Films with (010) faces that contain phosphorus compared by surface energy, density of states near the Fermi level and work function

Here you will find 9 films with (010) faces that contain phosphorus, each with its surface energy, density of states near the Fermi level and work function as calculated in Quantum ESPRESSO 7.5 at the PBEsol level.

```
crystal       crystal structure    film  surface energy (J/m²)  DOS within 0.2 eV of the Fermi level (states/eV per atom)  work function (eV)
NiSi2P3(010)               Imm2  11.1 Å                    0.9                                                      0.432                 5.6
Co2W2BP(010)             Pmn2_1   5.8 Å                    3.0                                                      1.046                 5.0
TiWAsP(010)                Imm2   8.3 Å                    2.4                                                      0.558                 4.6
CoReP(010)                 Pnma   7.5 Å                    2.6                                                      0.884                 5.2
MoP2(010)                Cmc2_1  16.7 Å                    1.6                                                      0.241                 4.8
Ru2P(010)                  Pnma   5.8 Å                    2.5                                                      1.125                 5.0
Ta2AsP(010)                Imm2   8.5 Å                    2.9                                                      0.662                 4.8
CoWP(010)                  Pnma   3.7 Å                    2.7                                                      0.971                 4.6
WP2(010)                 Cmc2_1  11.1 Å                    1.7                                                      0.383                 4.9
```

The surface energy mostly rises along with the density of states near the Fermi level. Ru2P(010) and Ta2AsP(010) go against this: Ru2P(010) has a density of states near the Fermi level of 1.125 states/eV per atom and Ta2AsP(010) one of 0.662 states/eV per atom, but the surface energy is 2.5 J/m² for Ru2P(010) and 2.9 J/m² for Ta2AsP(010), so that of Ru2P(010) is lower. On average, the density of states near the Fermi level comes to 0.967 states/eV per atom for the 3 crystals that contain cobalt and to 0.567 states/eV per atom for the remaining ones. The highest density of states near the Fermi level belongs to Ru2P(010), and the lowest to MoP2(010).